**Calculated formation energy and volume per atom of crystals of space group P2_1/m**

The table lists 12 crystals of space group P2_1/m with their formation energy and volume per atom. All values were calculated with PBEsol in GPAW.

```
crystal     formation energy (eV/atom)  volume per atom (Å³)
FeCoB2                           -0.43                  7.68
FeNiB2                           -0.40                  7.74
FeCo                              0.01                 11.03
GeSnO4                           -1.65                 12.15
CoNi2PtSi4                       -0.62                 12.62
Ti2NiPtSi2                       -0.98                 13.72
TiNbSi4                          -0.58                 14.34
NiIrGe2                          -0.38                 14.46
Nb2Se3                           -0.93                 19.44
Si2GeSn                           0.09                 24.04
RbGeCl3                          -1.37                 29.75
BaSrPb4                          -0.46                 35.13
```

Of all crystals here, Si2GeSn has the highest formation energy. Its value is 0.09 eV/atom. The lowest formation energy belongs to GeSnO4, with -1.65 eV/atom. In this table, the formation energy and the volume per atom show no clear relation. The mean formation energy is -0.27 eV/atom for the 3 crystals that contain iron, and -0.76 eV/atom for the rest.